For 10 films with (100) faces that contain chlorine, we calculated the band gap and surface energy with PBE, running GPAW 26.7.0. Here is what came out.

```
crystal           crystal structure    film  band gap (eV)  surface energy (J/m²)
InAuAsCl(100)                Pmn2_1   8.1 Å            0.6                 −0.014
FeCl2(100)                   rutile  14.8 Å            0.0                  0.001
TiBrCl(100)                  P4/nmm  11.5 Å            0.5                  0.102
Cs2CdCl4(100)                I4/mmm   5.4 Å            3.5                  0.111
Na4MgTe2Cl2(100)             I4/mmm   8.8 Å            1.2                  0.154
BaBrCl(100)                  P4/nmm  12.3 Å            4.8                  0.170
Tl2Ag2AsCl(100)              Pmn2_1   6.9 Å            0.9                  0.170
Na4AgCl5(100)                  Immm   8.0 Å            2.5                  0.288
BaHCl(100)                   P4/nmm   4.4 Å            4.0                  0.328
Na3Ag2Cl5(100)                 C2/m  11.5 Å            2.4                  0.376
```

As a rough rule here, the higher the surface energy, the larger the band gap. The trend does not hold for Na3Ag2Cl5(100) compared with BaBrCl(100). With 0.376 J/m² against 0.170 J/m², Na3Ag2Cl5(100) has the higher surface energy, but its band gap of 2.4 eV is smaller than that of BaBrCl(100), which is 4.8 eV. The same happens with Tl2Ag2AsCl(100) and Cs2CdCl4(100). At 0.170 J/m², Tl2Ag2AsCl(100) has the higher surface energy (0.111 J/m² for Cs2CdCl4(100)), and still its band gap of 0.9 eV is smaller than the 3.5 eV found for Cs2CdCl4(100). If we take only the 3 crystals that contain silver, their mean surface energy is 0.278 J/m², while the rest of the table averages 0.122 J/m². The surface energy is highest for Na3Ag2Cl5(100) and lowest for InAuAsCl(100), with values of 0.376 J/m² and −0.014 J/m².